Using SIESTA and RPBE, we calculated the lattice parameter c and lattice parameter b for 6 crystals of space group Fddd, and the table shows the results.

| crystal | c (Å) | b (Å) |
|---|---|---|
| Al2Co | 16.2335 | 8.798 |
| NaC8 | 18.7878 | 8.741 |
| BaC8 | 20.9602 | 8.764 |
| KC8 | 21.7349 | 8.739 |
| RbC8 | 23.0238 | 8.736 |
| CsC8 | 24.4263 | 8.732 |

There is a clear tendency here for a larger lattice parameter c to come with a smaller lattice parameter b. The trend does not hold for BaC8 and NaC8. With 20.9602 Å against 18.7878 Å, BaC8 is the one whose lattice parameter c is larger, but its lattice parameter b is larger (8.764 Å against 8.741 Å). Of all the crystals here, CsC8 has the largest lattice parameter c (24.4263 Å) and Al2Co the smallest (16.2335 Å). Down the group, the lattice parameter c climbs steadily: NaC8 18.7878 Å, KC8 21.7349 Å, RbC8 23.0238 Å, CsC8 24.4263 Å.